This table covers 7 point defects in crystals that contain potassium. Their maximum gap near the Fermi level, outward shift of the neighbours and defect formation energy were obtained from calculations with r2SCAN in the unnamed code.

\begin{tabular}{lrrrrr}
\hline
crystal & crystal structure & defect & max. gap near the Fermi level (eV) & mean outward shift of neighbours (Å) & defect formation energy (eV) \\
\hline
KFeSe2 & C2/c & Fe vacancy, cell of 31 atoms & 0.26 & -0.14 & 3.20 \\
K2BaSi4 & Ima2 & Ba vacancy (16-fold site), cell of 27 atoms & 0.83 & 0.00 & 3.25 \\
CsKTl2O2 & P-1 & K vacancy, cell of 35 atoms & 1.68 & 0.25 & 2.55 \\
KNbO3 & P4mm & K vacancy, cell of 29 atoms & 1.94 & 0.03 & 5.03 \\
K2WO4 & C2/m & O vacancy (site 1 of 3), cell of 27 atoms & 2.94 & 0.28 & 5.06 \\
KNiF3 & cubic perovskite & K vacancy, cell of 39 atoms & 3.02 & 0.07 & 5.38 \\
K6Si2O7 & P2\_1/c & K vacancy (site 1 of 3), cell of 29 atoms & 4.25 & 0.13 & 3.94 \\
\hline
\end{tabular}

In most pairs of crystals, the one whose maximum gap near the Fermi level is larger also has the higher defect formation energy. Take the K vacancy in K6Si2O7 and the O vacancy in K2WO4. The maximum gap near the Fermi level of the K vacancy in K6Si2O7 is larger, 4.25 eV against 2.94 eV, but its defect formation energy, 3.94 eV, is lower than that of the O vacancy in K2WO4, 5.06 eV. The 4 crystals that contain oxygen have a mean maximum gap near the Fermi level of 2.70 eV. For the others, the mean is 1.37 eV. Among the crystals listed, the K vacancy in K6Si2O7 has the largest maximum gap near the Fermi level, at 4.25 eV, and the Fe vacancy in KFeSe2 the smallest maximum gap near the Fermi level, at 0.26 eV. Each defect is neutral, and its energy is calculated for atoms exchanged with the pure elements.